# Band gap and ionisation energy across a set of films that contain hydrogen

This table collects calculated values for 14 films that contain hydrogen. The properties shown are band gap and ionisation energy, and every value comes from PBE0@PBE calculations in GPAW. The crystal structures used here were relaxed beforehand with a different method, PBEsol.

| crystal | crystal structure | film | band gap (eV) | ionisation energy (eV) |
|---|---|---|---|---|
| AlHO2(010) | Pnma | 4.3 Å | 6.5 | 10.32 |
| BaCaH2Cl2(100) | – | 9 Å, Ca at the surface | 5.9 | 7.07 |
| BaSrH2Cl2(100) | – | 9 Å, Sr at the surface | 5.9 | 6.73 |
| K2PtH4(100) | I4/mmm | 14.2 Å | 4.5 | 6.35 |
| CaH2(010) | Pnma | 3.5 Å | 5.3 | 6.15 |
| BaHCl(100) | – | 9 Å, Ba at the surface | 5.4 | 5.97 |
| Li3AgHN(001) | – | 10 Å, Ag at the surface | 2.8 | 5.94 |
| BaPbH2Cl2(100) | – | 9 Å, Pb at the surface | 3.6 | 5.80 |
| Si3H(111) | – | 9 Å, H-capped, H at the surface | 2.3 | 5.50 |
| Ba2HF3(11-20) | R3m | 8.7 Å | 4.8 | 5.26 |
| Ca2OsH6(111) | Fm-3m | 16.5 Å | 4.5 | 5.10 |
| Rb4HCl3(110) | P4/mmm | 12.9 Å | 4.5 | 5.04 |
| Sr2MgH6(10-10) | P-3m1 | 14.1 Å | 3.1 | 3.83 |
| Li4HN(001) | – | 10 Å, Li at the surface | 2.6 | 3.60 |

Among these crystals, the band gap is largest for AlHO2(010), where it reaches 6.5 eV. It is smallest for Si3H(111), at 2.3 eV. In this table, a higher ionisation energy mostly comes with a larger band gap. We should read this as a tendency, since not every pair of crystals follows it.

Li3AgHN(001) does not follow this pattern. Its ionisation energy of 5.94 eV is higher than the 5.10 eV of Ca2OsH6(111), yet its band gap, 2.8 eV, is smaller than that of Ca2OsH6(111) (4.5 eV). A second exception appears when we compare Si3H(111) with Rb4HCl3(110). The ionisation energy of Si3H(111) is 5.50 eV, against 5.04 eV for Rb4HCl3(110), yet its band gap of 2.3 eV is smaller than the 4.5 eV of Rb4HCl3(110). Looking only at the ionisation energy, we could hardly tell BaHCl(100) (5.97 eV) from Li3AgHN(001) (5.94 eV). Their band gap, however, is clearly different, with 5.4 eV for BaHCl(100) and 2.8 eV for Li3AgHN(001).